This table gives calculated values, not measured ones: the density and volume per atom of 17 crystals of space group Amm2, obtained with PBE+D3(BJ) in VASP. The mean atomic mass in the table follows from the formula and is not a calculated result.

```
crystal     mean atomic mass (u)  density (g/cm³)  volume per atom (Å³)
BaZrTe6                    124.3              6.8                 30.40
ScVTe10                    114.3              6.1                 30.93
ZrHf2SiSe8                  92.3              6.2                 24.72
Ti2I3Cl3                    72.8              4.1                 29.53
GaIn3P4                     67.3              4.6                 24.18
In2B4As3P3                  49.2              4.5                 18.03
Ag2PH2Cl                    47.4              5.2                 15.13
GaB5As2N4                   27.5              3.6                 12.51
InB5P2N4                    23.9              3.2                 12.44
AlGa2B3N6                   23.6              3.4                 11.59
AlPN2                       21.5              3.0                 11.75
B6SbN5                      21.4              3.4                 10.41
GaB5PN5                     18.7              2.9                 10.60
ScAl2B3N6                   17.9              3.2                  9.28
B6AsN5                      17.5              2.9                 10.04
AlB5P2N4                    16.6              2.3                 11.83
B6PN5                       13.8              2.3                 10.00
```

ScVTe10 has the largest volume per atom in the table, at 30.93 Å³, and ScAl2B3N6 the smallest, at 9.28 Å³. In general, the mean atomic mass rises with the volume per atom, although not in every case. AlB5P2N4 departs from this tendency: its volume per atom is larger than that of B6SbN5 (11.83 Å³ against 10.41 Å³), yet its mean atomic mass is lower (16.6 u against 21.4 u). Among the 10 crystals that contain nitrogen, the mean volume per atom is 11.04 Å³, against 24.70 Å³ for all other entries. With only one element exchanged down its group, the volume per atom grows step by step: B6PN5 10.00 Å³, B6AsN5 10.04 Å³, B6SbN5 10.41 Å³.

Calculations of this kind do not show whether all of these crystals can be made, and some of them exist only on paper.